**Minimum optical phonon frequency and maximum zone-centre phonon frequency without LO shift for crystals that contain yttrium**

For 10 crystals that contain yttrium, the minimum optical phonon frequency and maximum zone-centre phonon frequency without LO shift were calculated with PET-OMAD-S in UPET. The values are given below. Values of mean atomic mass follow directly from the chemical formula.

| crystal | structure | min. optical phonon at Γ (cm⁻¹) | max. phonon at Γ, no LO shift (cm⁻¹) | mean atomic mass (u) |
|---|---|---|---|---|
| YPd2Pb | Heusler | 66.44 | 150 | 127 |
| LuYIn6 | P4/mmm | 65.32 | 160 | 119 |
| YAlInSb3 | I4mm | -45.65 | 196 | 99 |
| Y4Sb2AsP | P2/m | 73.05 | 256 | 88 |
| YAlInP3 | I4mm | -104.63 | 319 | 54 |
| YScN2 | I4_1/amd | 105.57 | 491 | 40 |
| YSc2InN4 | I4/mmm | 142.44 | 546 | 44 |
| Y2ScAlN4 | Pmm2 | -280.28 | 653 | 38 |
| YGa5N6 | P2/m | -53.49 | 663 | 43 |
| Y2ScGaN4 | P4mm | -214.10 | 735 | 44 |

A tendency is seen for the maximum zone-centre phonon frequency without LO shift to be lower in crystals whose mean atomic mass is higher. Y2ScGaN4 and YScN2 run against this. Y2ScGaN4 has the higher mean atomic mass (44 u against 40 u), but its maximum zone-centre phonon frequency without LO shift, 735 cm⁻¹, is higher than the 491 cm⁻¹ of YScN2. The 5 crystals that contain nitrogen have a mean maximum zone-centre phonon frequency without LO shift of 618 cm⁻¹, the others one of 216 cm⁻¹. The maximum zone-centre phonon frequency without LO shift of Y2ScGaN4, 735 cm⁻¹, is the highest maximum zone-centre phonon frequency without LO shift in the table. At the other end stands YPd2Pb with 150 cm⁻¹. Imaginary phonon frequencies are recorded in the table with a negative sign. Any such entry shows that the structure is not stable in this form.